## Table of formation energy, elastic constant C11 and elastic constant C33 for crystals that contain barium

The following formation energy, elastic constant C11 and elastic constant C33 of 15 crystals that contain barium were calculated with SevenNet 0.13.0 at the SevenNet-0 level.

| crystal | formation energy (eV/atom) | C11 (GPa) | C33 (GPa) |
|---|---|---|---|
| BaTiTe3 (P6_3/mmc) | -1.1571 | 40 | 33.6 |
| BaZrTe3 (P6_3/mmc) | -1.2446 | 55 | 42.0 |
| Ba2AuPtAs2 (P-6m2) | -0.9946 | 100 | 67.1 |
| BaHfFe2Si2 (P4mm) | -0.3980 | 119 | 68.0 |
| BaCo2AsP (I4mm) | -0.7793 | 130 | 83.1 |
| BaTaSbO6 (P312) | -2.4821 | 179 | 84.4 |
| Ba3SeO2 (P-3m1) | -2.3073 | 79 | 87.1 |
| Ba4CdO5 (I4/mmm) | -2.2208 | 96 | 87.6 |
| Ba4PbO5 (I4/mmm) | -2.2544 | 103 | 108.7 |
| BaZrO2F2 (R3m) | -3.3544 | 134 | 179.6 |
| BaHfO2F2 (R3m) | -3.4243 | 137 | 186.8 |
| BaCaScNbO6 (R3) | -3.0872 | 253 | 187.8 |
| Ba3Zr2TaO9 (P4/mmm) | -3.1580 | 289 | 286.0 |
| Ba3Hf2TaO9 (P4/mmm) | -3.2516 | 296 | 296.7 |
| BaNaNb2O6 (P4/mmm) | -2.6313 | 276 | 322.9 |

Among these crystals, the highest formation energy belongs to BaHfFe2Si2 and the lowest formation energy to BaHfO2F2. Where the formation energy is higher, the elastic constant C33 is mostly lower. Compare BaNaNb2O6 with BaZrO2F2: the formation energy is -2.6313 eV/atom against -3.3544 eV/atom, while the elastic constant C33 is 322.9 GPa against 179.6 GPa, so the elastic constant C33 of BaNaNb2O6 is higher despite its higher formation energy. Averaged over the 10 crystals that contain oxygen, the formation energy is -2.8171 eV/atom, compared with -0.9147 eV/atom for the rest.